### Calculated lattice parameter c, elastic constant C44 and volume per atom for crystals of space group P6_3/mcm

This table covers 6 crystals of space group P6_3/mcm. Their lattice parameter c, elastic constant C44 and volume per atom were calculated in UPET at the PET-MAD-S 1.6 level.

```json
[
  {"crystal": "Ti3W2Si3", "c (Å)": 5.122, "C44 (GPa)": 79.5, "volume per atom (Å³)": 15.09},
  {"crystal": "Y5Si3Ge", "c (Å)": 6.452, "C44 (GPa)": 42.0, "volume per atom (Å³)": 23.75},
  {"crystal": "Ti3Nb2Al3", "c (Å)": 5.269, "C44 (GPa)": 45.3, "volume per atom (Å³)": 17.43},
  {"crystal": "Zr5Bi4", "c (Å)": 6.111, "C44 (GPa)": 33.4, "volume per atom (Å³)": 23.92},
  {"crystal": "CuAu2Sn3", "c (Å)": 5.451, "C44 (GPa)": 22.1, "volume per atom (Å³)": 21.57},
  {"crystal": "Zr5As4", "c (Å)": 5.801, "C44 (GPa)": 57.0, "volume per atom (Å³)": 18.98}
]
```

Broadly, a higher elastic constant C44 goes with a smaller volume per atom in this set. Despite an elastic constant C44 of 42.0 GPa, higher than the 22.1 GPa of CuAu2Sn3, Y5Si3Ge has a volume per atom of 23.75 Å³, which is larger than the 21.57 Å³ of CuAu2Sn3.